**Computed change in volume per atom and distance to the site's neighbours of point defects in crystals that contain aluminium**

Calculations with MACE-MPA-0 in MACE 0.3.16 provided the change in volume per atom and distance to the site's neighbours of the 9 point defects in crystals that contain aluminium collected in the following table.

| crystal | crystal structure | defect | change in volume (%) | mean distance to neighbours (Å) |
|---|---|---|---|---|
| Al | hcp | Bi-doped, cell of 48 atoms | 2.700 | 3.021 |
| Al13Os4 | C2/m | 3.85% Ga | 0.146 | 2.750 |
| Hf4Al3 | P6/mmm | 6.25% Y, +3% biaxial strain in the (0001) plane | 0.716 | 2.731 |
| AlCu | C2/m | 20% Ga | 0.513 | 2.705 |
| Al3In2Sb5 | R3m | 7.14% Si | -0.800 | 2.624 |
| AlInO3 | R32 | Cl-doped, cell of 40 atoms | 2.773 | 2.354 |
| AlN | rock salt | 12.5% C | 3.552 | 2.017 |
| Al5GaN6 | Cm | 5.56% C | 0.387 | 1.911 |
| AlGaO3 | P2_1 | 5.56% N | 0.274 | 1.841 |

The largest change in volume per atom in the table belongs to AlN with 12.5% C, with 3.552 %. The smallest change in volume per atom is that of Al3In2Sb5 with 7.14% Si, with -0.800 %. The distance to the site's neighbours does not follow the change in volume per atom in any recognizable way across the crystals listed.